For 11 crystals of space group Amm2 I have put together the band gaps below. None of these numbers are measured. They come from r2SCAN calculations run in GPAW. For the crystal structures, a relaxation with another method, PBE, was done first. The mean atomic mass is not a result of the calculations. It follows directly from the formula.

| crystal | mean atomic mass (u) | band gap (eV) |
|---|---|---|
| Cs2PdBiAs | 131 | 0.76 |
| Ag2Au2SeS | 120 | 0.24 |
| CaZrGa2Pb2 | 114 | 0.00 |
| Rb2PdBiAs | 112 | 0.65 |
| ZrNbZn2 | 79 | 0.00 |
| GeSnO3 | 48 | 1.54 |
| Al4AsP3 | 34 | 1.68 |
| CsB2C6 | 25 | 0.00 |
| RbB2C6 | 20 | 0.00 |
| Li8TiGeO8 | 17 | 5.06 |
| KB2C6 | 15 | 0.00 |

I could not find any clear connection between the mean atomic mass and the band gap in these crystals.

One caution: a calculation of this kind does not show that a crystal can be made. Some of the ones here exist only on paper.